### Table of outward shift of the neighbours and maximum shift of a host atom for scandium vacancies

The 12 scandium vacancies in the table below were calculated with PBE in VASP 6.6.1, and for each we give the outward shift of the neighbours and maximum shift of a host atom.

```
crystal    crystal structure                                       defect  mean outward shift of neighbours (Å)  max. shift of a host atom (Å)
Sc2In               P6_3/mmc  Sc vacancy (14-fold site), cell of 35 atoms                                 -0.03                           0.40
YSc4GaN6                P2/m   Sc vacancy (site 2 of 2), cell of 23 atoms                                  0.11                           0.31
YSc3In2N6               Pmm2   Sc vacancy (site 1 of 3), cell of 23 atoms                                  0.21                           0.26
Sc2ZnS4               spinel                 Sc vacancy, cell of 27 atoms                                  0.10                           0.20
YSc5N6                  C2/m   Sc vacancy (site 1 of 3), cell of 23 atoms                                  0.17                           0.20
Sc3AlInN5               Imm2   Sc vacancy (site 1 of 3), cell of 29 atoms                                  0.18                           0.20
ScInN2                  R-3m                 Sc vacancy, cell of 27 atoms                                  0.18                           0.18
Sc3AlN4               I4/mmm   Sc vacancy (site 2 of 2), cell of 31 atoms                                  0.12                           0.17
ScGaCu2O4              P-3m1                 Sc vacancy, cell of 31 atoms                                  0.17                           0.17
Y2ScInN4                R-3m                 Sc vacancy, cell of 31 atoms                                  0.16                           0.16
ScN                rock salt                 Sc vacancy, cell of 31 atoms                                  0.13                           0.13
ScAs               rock salt                 Sc vacancy, cell of 31 atoms                                 -0.01                           0.03
```

The maximum shift of a host atom is largest for the Sc vacancy in Sc2In (0.40 Å) and smallest for the Sc vacancy in ScAs (0.03 Å). Knowing the maximum shift of a host atom of a crystal in this set says little about its outward shift of the neighbours.